Mean nearest-neighbour distances of crystals that contain gallium

For 9 crystals that contain gallium, the mean nearest-neighbour distances were calculated with PBEsol, using VASP 6.6.1. The results are gathered in the table below. The mean atomic mass follows from the formula alone, so it is not among the calculated results. Calculations of this kind do not tell us whether all of these crystals can actually be made, and some of them exist only on paper.

```
crystal              mean nearest-neighbour distance (Å)  mean atomic mass (u)
Y4Sc3GaN8 (P2/m)                                    2.28                 42.02
AlGa3As2P2 (P3m1)                                   2.38                 55.99
Sc3Zn2Ga3CdO12 (Cm)                                 1.98                 37.10
AlGa3In2Sb2As4 (Cm)                                 2.52                 84.08
GaInSn4P2 (P-6m2)                                   2.80                 90.17
GaIn2N3 (Cmc2_1)                                    2.02                 56.90
AlGa2InAs4 (Cm)                                     2.47                 72.62
ZnGa2S4 (spinel)                                    2.36                 47.58
AlGa4InN6 (Cmmm)                                    2.08                 42.06
```

If we compare the mean atomic mass with the mean nearest-neighbour distance, we see a general tendency for a higher mean atomic mass to come with a larger mean nearest-neighbour distance. GaIn2N3 and Y4Sc3GaN8 are one example that goes against this tendency. GaIn2N3 has the higher mean atomic mass (56.90 u against 42.02 u), but its mean nearest-neighbour distance is smaller: 2.02 Å against 2.28 Å. Among the crystals in the table, GaInSn4P2 has the largest mean nearest-neighbour distance (2.80 Å), and Sc3Zn2Ga3CdO12 has the smallest mean nearest-neighbour distance (1.98 Å).